Computed mean nearest-neighbour distance, surface energy, density of states near the Fermi level and work function across films with (10-11) faces

Each of the 8 films with (10-11) faces in the table was calculated with PBEsol in the unnamed plane-wave code, and the columns give the resulting mean nearest-neighbour distance, surface energy, density of states near the Fermi level and work function.

| crystal | crystal structure | film | mean nearest-neighbour distance (Å) | surface energy (J/m²) | DOS within 0.2 eV of the Fermi level (states/eV per atom) | work function (eV) |
|---|---|---|---|---|---|---|
| Pt3Ru2(10-11) | R-3m | 4.7 Å | 2.5654 | 2.555 | 1.52 | 5.3 |
| ZrCo6Si6(10-11) | P6/mmm | 3.7 Å | 2.2813 | 2.393 | 1.03 | 4.9 |
| VB2(10-11) | P6/mmm | 15.6 Å | 1.8846 | 2.449 | 0.37 | 4.8 |
| ZrB2(10-11) | P6/mmm | 10.8 Å | 2.0154 | 3.188 | 0.27 | 4.2 |
| Ta6V7(10-11) | R-3m | 8.5 Å | 2.5556 | 2.950 | 1.28 | 4.1 |
| Ti(10-11) | P6/mmm | 6.8 Å | 2.6315 | 2.220 | 1.83 | 4.1 |
| TiO(10-11) | P-62m | 4.7 Å | 1.9438 | 1.744 | 0.64 | 3.4 |
| ZrO(10-11) | P-62m | 10.4 Å | 2.1237 | 1.718 | 0.27 | 3.2 |

The mean nearest-neighbour distance generally follows the density of states near the Fermi level: a higher density of states near the Fermi level mostly comes with a larger mean nearest-neighbour distance. Against this tendency, TiO(10-11) combines a higher density of states near the Fermi level than ZrO(10-11) (0.64 states/eV per atom against 0.27 states/eV per atom) with a mean nearest-neighbour distance that is smaller (1.9438 Å against 2.1237 Å).